### Volume per atom and phonon-limited resistivity at 300 K for a set of crystals of space group P2 that contain silicon

This table records the volume per atom and phonon-limited resistivity at 300 K calculated for 8 crystals of space group P2 that contain silicon. The unnamed code was used with r2SCAN throughout.

```
crystal    volume per atom (Å³)  resistivity from phonons at 300 K (μΩ cm)
ZrTaNbSi6                15.114                                      16.14
ZrTiTaSi6                14.972                                      14.24
ZrTaMoSi6                14.689                                      34.34
ZrTiWSi6                 14.546                                      18.78
ZrTaVSi6                 14.510                                      19.12
HfTiWSi6                 14.356                                      17.40
TiNbWSi6                 13.922                                      34.35
TiVWSi6                  13.251                                      38.97
```

In most cases, a higher phonon-limited resistivity at 300 K went with a smaller volume per atom. ZrTaMoSi6 and HfTiWSi6 went against this. With a phonon-limited resistivity at 300 K of 34.34 μΩ cm, ZrTaMoSi6 exceeded HfTiWSi6, at 17.40 μΩ cm, yet the volume per atom of ZrTaMoSi6 was 14.689 Å³ and thus larger than the 14.356 Å³ of HfTiWSi6. The volume per atom ranged from 13.251 Å³ for TiVWSi6 to 15.114 Å³ for ZrTaNbSi6. The 5 crystals that contain zirconium had a mean volume per atom of 14.766 Å³, the others one of 13.843 Å³.